**Calculated substitution energy, distance to the site's neighbours and change in volume per atom of point defects in crystals that contain silicon**

This table holds the substitution energy, distance to the site's neighbours and change in volume per atom that I calculated for 9 point defects in crystals that contain silicon. The calculations were done with r2SCAN in VASP.

```
crystal   crystal structure                      defect  substitution energy (eV)  mean distance to neighbours (Å)  change in volume (%)
ZrSiS                P4/nmm   O-doped, cell of 24 atoms                    -0.983                           2.5716                -2.267
W2MoSi6                C222  Re-doped, cell of 36 atoms                     1.260                           2.6173                -0.104
HfSiO4             I4_1/amd  Sn-doped, cell of 36 atoms                     7.122                           2.1925                -0.050
TaSi2                P6_222  Al-doped, cell of 27 atoms                     0.034                           2.8546                 0.684
SiC3                   P3m1  As-doped, cell of 36 atoms                     4.035                           1.8647                 0.710
YRu2Si2              I4/mmm  La-doped, cell of 25 atoms                     0.266                           3.2521                 1.445
Ag2SiTe3             Cmc2_1  Pb-doped, cell of 36 atoms                     0.514                           3.1587                 1.562
NiSi2              fluorite  In-doped, cell of 24 atoms                     0.911                           2.4621                 2.637
SrSi2                P4_132  Pb-doped, cell of 24 atoms                     0.685                           2.6981                 3.673
```

The highest substitution energy in the table belongs to Sn-doped HfSiO4 (7.122 eV), the lowest to O-doped ZrSiS (-0.983 eV). The substitution energy and the distance to the site's neighbours tend to move in opposite directions: a higher substitution energy usually comes with a smaller distance to the site's neighbours. Pb-doped Ag2SiTe3 and O-doped ZrSiS are an exception. Pb-doped Ag2SiTe3 has the higher substitution energy (0.514 eV against -0.983 eV). Yet its distance to the site's neighbours is larger, at 3.1587 Å against 2.5716 Å.